## Computed maximum zone-centre phonon frequency without LO shift, minimum optical phonon frequency and volume per atom for crystals of three elements

Here are maximum zone-centre phonon frequency without LO shift, minimum optical phonon frequency and volume per atom of 7 crystals of three elements. Every number comes from a MACE-MPA-0 calculation in MACE.

```
crystal           max. phonon at Γ, no LO shift (cm⁻¹)  min. optical phonon at Γ (cm⁻¹)  volume per atom (Å³)
Zn3SeS2 (I-4m2)                                 296.86                             71.7                 21.33
LiZr2Hf (Pmm2)                                  304.65                             33.8                 21.53
Sr3SeO2 (I4/mmm)                                341.09                           -106.1                 23.23
MnCd2Cu (P4/mmm)                                183.12                             84.3                 17.19
MgCd2O3 (P-3m1)                                 490.58                             88.6                 12.26
LaIrGe3 (I4mm)                                  244.82                             83.2                 20.31
Ta2RuW (P4/mmm)                                 195.10                            110.5                 16.55
```

- The largest volume per atom in the table belongs to Sr3SeO2 (23.23 Å³), the smallest to MgCd2O3 (12.26 Å³).
- Sorting by volume per atom roughly reverses the order by minimum optical phonon frequency, with a larger volume per atom usually meaning a lower minimum optical phonon frequency.
- Ta2RuW and MgCd2O3 do not fit the tendency. The volume per atom of Ta2RuW is larger (16.55 Å³ against 12.26 Å³), while its minimum optical phonon frequency is higher (110.5 cm⁻¹ against 88.6 cm⁻¹).

Read the minus signs in the phonon frequencies as imaginary frequencies. Where they appear, the structure is not stable in the form used for the calculation.